Calculations with revPBE in SIESTA were carried out for 7 crystals of the CsCl type. The table lists the resulting Fermi velocity, mean nearest-neighbour distance and density.

```
crystal  mean Fermi velocity (×10⁵ m/s)  mean nearest-neighbour distance (Å)  density (g/cm³)
ZrOs                               9.06                                 2.85             13.1
ZrRh                               5.34                                 2.87              8.9
ZnAg                              14.11                                 2.78              8.7
ZrPt                               5.33                                 2.91             12.5
InMo                               4.53                                 2.90              9.3
FeNi                               2.66                                 2.50              7.9
AlAg                               9.77                                 2.83              6.4
```

Of all entries, ZrPt had the largest mean nearest-neighbour distance (2.91 Å) and FeNi the smallest (2.50 Å). As a rule, where the mean nearest-neighbour distance was larger, the density was higher too. The trend did not hold for InMo compared with ZrOs. Although InMo had the larger mean nearest-neighbour distance (2.90 Å versus 2.85 Å), its density (9.3 g/cm³) was lower than that of ZrOs (13.1 g/cm³).